## The minimum direct gap, density and volume per atom of crystals that contain tantalum from calculation

The table lists the calculated minimum direct gap, density and volume per atom of 9 crystals that contain tantalum, obtained with PBEsol in SIESTA.

```
crystal        structure  minimum direct gap (eV)  density (g/cm³)  volume per atom (Å³)
Ca2TaAlO6         P4/mmm                     2.23              5.5                  11.6
TaClO2            P4/mmm                     2.04              5.7                  18.2
Sr2ScTaO6            R-3                     3.53              6.4                  13.0
LuScTa2Se8            Cm                     0.58              6.4                  26.4
YTaO4               Cmmm                     2.65              7.0                  13.1
SrLaTaZnO6         F-43m                     2.97              7.5                  12.7
TaAlO4             P-4m2                     3.01              7.7                   9.7
TaBiO4              Cmmm                     1.82              8.8                  14.2
TaRuSb      half-Heusler                     1.83             11.6                  19.3
```

As a tendency, a smaller minimum direct gap is found together with a larger volume per atom. Sr2ScTaO6 runs against this tendency: its volume per atom is larger than that of Ca2TaAlO6 (13.0 Å³ vs. 11.6 Å³), but its minimum direct gap is larger (3.53 eV vs. 2.23 eV).